## Point defects in crystals that contain silicon: outward shift of the neighbours and maximum shift of a host atom

This table gathers 10 point defects in crystals that contain silicon and gives the outward shift of the neighbours and maximum shift of a host atom of each, as SevenNet-0 predicts them in SevenNet.

```json
[
  {"crystal": "Hf2Si3C5", "crystal structure": "P3m1", "defect": "Si-on-C antisite (site 4 of 5), cell of 30 atoms", "mean outward shift of neighbours (Å)": 0.3, "max. shift of a host atom (Å)": 0.368},
  {"crystal": "MgSiN2", "crystal structure": "P3m1", "defect": "Si vacancy, cell of 35 atoms", "mean outward shift of neighbours (Å)": 0.3, "max. shift of a host atom (Å)": 0.340},
  {"crystal": "Si2GeN4", "crystal structure": "I-42d", "defect": "Si vacancy, cell of 27 atoms", "mean outward shift of neighbours (Å)": 0.1, "max. shift of a host atom (Å)": 0.143},
  {"crystal": "SiGe3O8", "crystal structure": "C2/m", "defect": "Ge vacancy (site 1 of 2), cell of 47 atoms", "mean outward shift of neighbours (Å)": 0.1, "max. shift of a host atom (Å)": 0.160},
  {"crystal": "SrSi2", "crystal structure": "R-3m", "defect": "Sr vacancy, cell of 35 atoms", "mean outward shift of neighbours (Å)": 0.0, "max. shift of a host atom (Å)": 0.093},
  {"crystal": "Si4SnC5", "crystal structure": "Imm2", "defect": "C vacancy (next to 2 Si and 2 Sn), cell of 29 atoms", "mean outward shift of neighbours (Å)": 0.0, "max. shift of a host atom (Å)": 0.267},
  {"crystal": "Co3NiSi4", "crystal structure": "R3", "defect": "Ni vacancy, cell of 31 atoms", "mean outward shift of neighbours (Å)": 0.0, "max. shift of a host atom (Å)": 0.101},
  {"crystal": "ZnSiO3", "crystal structure": "C2/m", "defect": "O vacancy (next to 3 Si and 1 Zn), cell of 29 atoms", "mean outward shift of neighbours (Å)": -0.1, "max. shift of a host atom (Å)": 0.719},
  {"crystal": "Si5GeN8", "crystal structure": "I-4", "defect": "N vacancy (next to 3 Si), cell of 27 atoms", "mean outward shift of neighbours (Å)": -0.1, "max. shift of a host atom (Å)": 0.116},
  {"crystal": "ZrHfSi2O8", "crystal structure": "I-4m2", "defect": "O vacancy (site 1 of 2), cell of 35 atoms", "mean outward shift of neighbours (Å)": -0.2, "max. shift of a host atom (Å)": 0.216}
]
```

No crystal here has a maximum shift of a host atom above that of the O vacancy in ZnSiO3, 0.719 Å, and none falls below that of the Sr vacancy in SrSi2, 0.093 Å. In these crystals, the outward shift of the neighbours does not follow the maximum shift of a host atom in any clear way.